The values in the table were not taken from experiment but calculated with PBE in VASP 6.6.1: they gave the volume per atom and density of 17 crystals of two elements. Unlike the other columns, the mean atomic mass was not calculated but taken from the chemical formula.

| crystal | structure | mean atomic mass (u) | volume per atom (Å³) | density (g/cm³) |
|---|---|---|---|---|
| ScAl3 | Immm | 31.48 | 26.71 | 1.96 |
| SiB2 | P-4n2 | 16.57 | 13.93 | 1.98 |
| Mg4Sn | Im-3m | 43.19 | 30.03 | 2.39 |
| Cs2H | rutile | 88.94 | 53.88 | 2.74 |
| ScAl4 | P6_3/mmc | 30.58 | 18.20 | 2.79 |
| BeSi3 | Cu3Au type | 23.32 | 12.79 | 3.03 |
| SnP4 | P-43m | 48.52 | 26.16 | 3.08 |
| TiS2 | Fd-3m | 37.33 | 19.79 | 3.13 |
| MgTe5 | P-6m2 | 110.38 | 47.90 | 3.83 |
| CoSi4 | P6/mmm | 34.25 | 14.82 | 3.84 |
| Zr2S3 | Cmc2_1 | 55.73 | 22.77 | 4.06 |
| MgSe | rock salt | 51.64 | 20.84 | 4.12 |
| Ti3B | I4/mmm | 38.60 | 13.66 | 4.69 |
| Ga3As2 | P-3m1 | 71.80 | 22.14 | 5.38 |
| GaO3 | Im-3m | 29.43 | 8.97 | 5.45 |
| GeI | CsCl type | 99.77 | 27.01 | 6.13 |
| MgW | NiAs type | 104.07 | 17.29 | 9.99 |

On the whole, the volume per atom was larger where the mean atomic mass was higher. One exception was MgW. Its mean atomic mass of 104.07 u was higher than the 31.48 u of ScAl3, but its volume per atom of 17.29 Å³ was smaller than the 26.71 Å³ of ScAl3.